The table below lists the distance to the site's neighbours, maximum gap near the Fermi level and change in volume per atom of 8 point defects in crystals that contain carbon. All values were calculated with r2SCAN+D3(BJ)-ATM in the unnamed plane-wave code.

```
crystal  crystal structure                      defect  mean distance to neighbours (Å)  max. gap near the Fermi level (eV)  change in volume (%)
SrB2C2              I4/mcm  Ge-doped, cell of 40 atoms                           1.8174                                0.54                  3.17
Si5GeC4                I-4  In-doped, cell of 40 atoms                           2.2080                                1.12                  2.37
GeC                   P3m1   N-doped, cell of 40 atoms                           2.0148                                1.39                 -0.01
CsCuC2            P4_2/mmc   N-doped, cell of 32 atoms                           1.1924                                1.55                 -1.07
SiC            zinc blende   P-doped, cell of 54 atoms                           1.8228                                1.66                 -0.49
CdCN2                 R-3m  Ge-doped, cell of 64 atoms                           1.6711                                2.04                  1.52
CsCSN                 Pnma                    12.5% Sb                           2.0739                                2.49                  3.00
CuBC4N4              P-43m  Ag-doped, cell of 40 atoms                           2.2035                                3.44                  4.57
```

Of all entries, Ag-doped CuBC4N4 has the largest maximum gap near the Fermi level (3.44 eV) and Ge-doped SrB2C2 has the smallest maximum gap near the Fermi level (0.54 eV). There is no clear trend linking the maximum gap near the Fermi level to the change in volume per atom in this set. The 3 crystals that contain nitrogen have a mean maximum gap near the Fermi level of 2.66 eV. The others average 1.25 eV.